I ran r2SCAN calculations in VASP for 9 crystals that contain fluorine. The table gives the resulting mean nearest-neighbour distance and Debye temperature for each of them.

| crystal | structure | mean nearest-neighbour distance (Å) | elastic Debye temperature (K) |
|---|---|---|---|
| CaCdF4 | P4/mmm | 2.349 | 404.9 |
| CaF2 | Pnma | 2.318 | 464.8 |
| ZrNF | half-Heusler | 2.243 | 529.4 |
| Cs2PdF6 | Fm-3m | 2.207 | 162.6 |
| Rb2KAlF6 | Fm-3m | 2.137 | 326.6 |
| MgAgF3 | cubic perovskite | 2.112 | 427.6 |
| ScF3 | ReO3 type | 2.021 | 537.5 |
| CoF2 | rutile | 2.001 | 415.1 |
| FeF2 | P4_2/mnm | 1.976 | 415.5 |

Among these crystals, knowing the Debye temperature tells me little about the mean nearest-neighbour distance. No crystal in the table has a mean nearest-neighbour distance above that of CaCdF4 (2.349 Å) or below that of FeF2 (1.976 Å).